For 9 crystals that contain lithium, maximum zone-centre phonon frequency without LO shift, volume per atom and minimum optical phonon frequency were calculated with SevenNet-l3i5 using SevenNet. The results are tabulated below. Unlike the other columns, the mean atomic mass comes from the formula alone.

```
crystal    structure  max. phonon at Γ, no LO shift (cm⁻¹)  mean atomic mass (u)  volume per atom (Å³)  min. optical phonon at Γ (cm⁻¹)
NaLi4F5       I4/mmm                                   522                 14.57                 9.646                           100.79
LiNb4O5F      P4/mmm                                   601                 43.41                13.287                          -187.68
LiSmO2      P6_3/mmc                                   911                 47.32                16.599                            17.47
LiZr2BiO6     P4/mmm                                   747                 49.44                14.227                          -220.87
LiGa2Ni      Heusler                                   406                 51.27                12.958                           109.48
RbLiTa2O6        R3m                                   901                 55.03                13.185                            62.99
Li2InSn      Heusler                                   246                 61.85                20.060                            49.56
LiSbTeSe        P3m1                                   224                 83.82                26.195                            50.33
LiZn2Tl       I4/mmm                                   294                 85.52                18.417                            68.18
```

LiSbTeSe has the largest volume per atom in the table, 26.195 Å³. The smallest volume per atom, 9.646 Å³, belongs to NaLi4F5. The mean atomic mass and the volume per atom largely follow each other: a higher mean atomic mass usually comes with a larger volume per atom.

The trend does not hold for RbLiTa2O6 and LiSmO2. With 55.03 u against 47.32 u, the mean atomic mass of RbLiTa2O6 is higher, while its volume per atom, 13.185 Å³ against 16.599 Å³, is smaller. A further deviation concerns LiGa2Ni and LiNb4O5F. Although LiGa2Ni has the higher mean atomic mass (51.27 u, compared with 43.41 u for LiNb4O5F), its volume per atom is smaller, at 12.958 Å³ compared with 13.287 Å³ for LiNb4O5F. Where the table gives a negative phonon frequency, the frequency is imaginary and the structure is not stable in this form.